Calculations with PBE in VASP 6.6.1 were carried out for 11 crystals that contain germanium. The table lists the resulting formation energy and degree of spin polarisation near the Fermi level.

<table>
<tr><th>crystal</th><th>structure</th><th>formation energy (eV/atom)</th><th>degree of spin polarisation (%)</th></tr>
<tr><td>NdNi2Ge2</td><td>I4/mmm</td><td>-0.641</td><td>56.9</td></tr>
<tr><td>Sc2V2SiGe</td><td>P4mm</td><td>-0.627</td><td>6.1</td></tr>
<tr><td>CeTi2Ge2Sb</td><td>P4mm</td><td>-0.431</td><td>39.6</td></tr>
<tr><td>Co2SiGe</td><td>Pmn2_1</td><td>-0.353</td><td>24.1</td></tr>
<tr><td>MnAlGe</td><td>P4/nmm</td><td>-0.217</td><td>12.6</td></tr>
<tr><td>FeNiGe</td><td>P6_3/mmc</td><td>-0.156</td><td>56.9</td></tr>
<tr><td>Co7SiGe</td><td>P3m1</td><td>-0.135</td><td>58.9</td></tr>
<tr><td>Mn2FeGe</td><td>Ama2</td><td>-0.085</td><td>14.1</td></tr>
<tr><td>Co6SiGeSn</td><td>P-6</td><td>-0.055</td><td>56.6</td></tr>
<tr><td>HfFe5Ge2Sn2</td><td>Cm</td><td>-0.040</td><td>26.9</td></tr>
<tr><td>TiGe3</td><td>Pm-3n</td><td>0.022</td><td>13.9</td></tr>
</table>

Across these crystals, the formation energy gave no useful indication of the degree of spin polarisation near the Fermi level. Of all entries, Co7SiGe had the highest degree of spin polarisation near the Fermi level (58.9 %) and Sc2V2SiGe the lowest (6.1 %).